Longitudinal speed of sound and Debye temperature results for crystals that contain carbon

The following longitudinal speed of sound and Debye temperature values were obtained from VASP 6.6.1 calculations with r2SCAN+rVV10. The set comprised 12 crystals that contain carbon. No calculation was needed for the mean atomic mass, which followed from the formula.

```
crystal,structure,mean atomic mass (u),longitudinal speed of sound (km/s),elastic Debye temperature (K)
Y6AlGaC2,Fm-3m,65.4,6.2,447.94
SnC,zinc blende,65.4,6.2,484.25
HfSiC2,P-4m2,57.6,5.8,362.78
NbC,rock salt,52.5,8.8,762.85
ZrC,rock salt,51.6,8.4,720.04
GeC,zinc blende,42.3,8.4,746.95
Si5Ge2C,P-42m,37.2,7.8,593.23
TiC,rock salt,29.9,10.4,958.95
TiSiC2,P-4m2,25.0,9.0,654.13
Si5C3,P-43m,22.1,10.9,953.48
SiC,zinc blende,20.0,12.5,1195.22
CO,rock salt,14.0,11.0,1095.57
```

The highest longitudinal speed of sound in the table belonged to SiC, at 12.5 km/s, and the lowest to HfSiC2, at 5.8 km/s. In most cases, the crystals with the higher Debye temperature also showed the higher longitudinal speed of sound. The trend did not hold for GeC compared with TiSiC2. Although GeC had the higher Debye temperature (746.95 K versus 654.13 K), its longitudinal speed of sound (8.4 km/s) was lower than that of TiSiC2 (9.0 km/s). Down the series SiC 12.5 km/s, GeC 8.4 km/s, SnC 6.2 km/s, only one element changed, and the longitudinal speed of sound went down with each step.